This table holds calculated band gap and maximum zone-centre phonon frequency without LO shift for 13 crystals that contain selenium. The method was PBEsol, run in VASP 6.6.1.

\begin{tabular}{lrr}
\hline
crystal & band gap (eV) & max. phonon at Γ, no LO shift (cm⁻¹) \\
\hline
BeSe (NiAs type) & 0.432 & 516 \\
Ag2H2SeO (Pm) & 0.000 & 3536 \\
Cd4Se3S (P-4m2) & 0.568 & 259 \\
Hg4TeSe2S (P4/mmm) & 0.000 & 215 \\
ZrTiSe4 (P2/c) & 0.000 & 260 \\
NaCu4Se3 (P4/mmm) & 0.000 & 204 \\
Mg4Hg2Te3Se3 (P3m1) & 0.000 & 305 \\
MgZnSe2 (I-42d) & 1.874 & 291 \\
SnPbSe2 (R-3m) & 0.000 & 142 \\
Na4SeS (P4/mmm) & 2.164 & 239 \\
K2Se (antifluorite) & 2.103 & 122 \\
Al2Se3 (R-3c) & 1.252 & 360 \\
MgPbSe2 (R3m) & 1.107 & 268 \\
\hline
\end{tabular}

There is no clear link between maximum zone-centre phonon frequency without LO shift and band gap in this table.

PBEsol usually gives band gaps that are smaller than those measured.